The 11 films that contain indium in the table below are compared by their ionisation energy, electron affinity and minimum direct gap, which were computed with CP2K 2026.2 at the LDA level. Before these calculations, the structures of the crystals had been relaxed with a different method, PBEsol.

```
crystal           crystal structure    film  ionisation energy (eV)  electron affinity (eV)  minimum direct gap (eV)
CsInTe3(010)                 P2_1/c  13.3 Å                   4.354                    3.28                    1.095
InBP2(11-20)                    R3m   5.4 Å                   4.497                    4.31                    0.448
Al3InBi3As(010)                  Cm  11.1 Å                   4.696                    4.29                    0.692
GaInSb2(11-20)                  R3m   8.9 Å                   4.725                    4.12                    0.852
Ga5InAs6(010)                    Cm  18.2 Å                   4.911                    4.34                    0.574
InTlS2(11-20)                  R-3m   5.8 Å                   4.985                    4.26                    0.725
Ga4InSb2As3(010)                 Cm   4.2 Å                   5.108                    3.90                    1.466
AlInSbAs(11-20)                P3m1   6.5 Å                   5.212                    4.54                    1.035
In6PN5(10-10)                  P31m  16.4 Å                   5.355                    5.10                    0.259
GaInP2(100)                  Pmn2_1   8.0 Å                   5.614                    3.98                    1.739
AlInAsP(11-20)                  R3m   4.1 Å                   5.685                    3.86                    1.977
```

The two ends of the range of minimum direct gap are AlInAsP(11-20), with the largest minimum direct gap of 1.977 eV, and In6PN5(10-10), with the smallest minimum direct gap of 0.259 eV. There is a tendency in the table for a larger electron affinity to go together with a smaller minimum direct gap, even if not every crystal fits it. When AlInSbAs(11-20) and Al3InBi3As(010) are compared, the tendency is reversed: AlInSbAs(11-20) has the larger electron affinity, 4.54 eV against 4.29 eV, yet its minimum direct gap is larger, 1.035 eV against 0.692 eV.